Using PBEsol as implemented in GPAW 26.7.0, we computed the change in volume per atom and distance to the site's neighbours of 16 point defects in crystals that contain cadmium. The table below summarizes these values.

| crystal | crystal structure | defect | change in volume (%) | mean distance to neighbours (Å) |
|---|---|---|---|---|
| CdO | rock salt | 6.25% Cr | -1.07 | 2.0531 |
| Cd3Te2Se | Imm2 | 10% Sb | -0.31 | 2.7260 |
| CdP2 | I4_122 | In-doped, cell of 24 atoms | 1.14 | 2.6532 |
| CdSe | wurtzite | 5.56% Be | -2.67 | 2.2908 |
| CsCdF3 | cubic perovskite | 25% Al | -1.33 | 1.8567 |
| Cd2HgSe2S | Imm2 | Ga-doped, cell of 30 atoms | -0.67 | 2.4189 |
| CdS2 | Pa-3 | 6.25% Cl | 0.80 | 2.6317 |
| KCd13 | Fm-3c | Mg-doped, cell of 28 atoms | -0.40 | 2.9438 |
| Cd3Se2S | P3m1 | 25% Sb | 2.23 | 2.7944 |
| CdCu2SnTe4 | I-42m | 6.25% S | -2.03 | 2.4207 |
| ZnCdTe2 | P3m1 | Se-doped, cell of 36 atoms | -1.09 | 2.5914 |
| CdHgTeS | R3m | I-doped, cell of 28 atoms | 3.75 | 3.1118 |
| Zn3CdTeSe3 | Cm | 16.7% Sb | 3.84 | 2.8617 |
| CdSnAs2 | I-42d | Ge-doped, cell of 32 atoms | -1.34 | 2.4700 |
| CdZnS2 | P3m1 | 25% Sb | 0.08 | 2.6698 |
| ZnCd5SeS5 | P2 | Sb-doped, cell of 24 atoms | 2.45 | 2.7163 |

Crystals with a larger change in volume per atom tend to have a larger distance to the site's neighbours as well. An exception is In-doped CdP2: its change in volume per atom is larger than that of Mg-doped KCd13 (1.14 % against -0.40 %), yet its distance to the site's neighbours is smaller (2.6532 Å against 2.9438 Å). The same kind of exception also appears for CdO with 6.25% Cr and CdCu2SnTe4 with 6.25% S, where the larger change in volume per atom belongs to CdO with 6.25% Cr (-1.07 % against -2.03 %) and yet the distance to the site's neighbours of CdO with 6.25% Cr is smaller, at 2.0531 Å compared with 2.4207 Å for CdCu2SnTe4 with 6.25% S. CsCdF3 with 25% Al and Ge-doped CdSnAs2 have nearly the same change in volume per atom (-1.33 % and -1.34 %), but their distance to the site's neighbours differs clearly, at 1.8567 Å and 2.4700 Å. The values of the distance to the site's neighbours span from 1.8567 Å, found for CsCdF3 with 25% Al, to 3.1118 Å, found for I-doped CdHgTeS.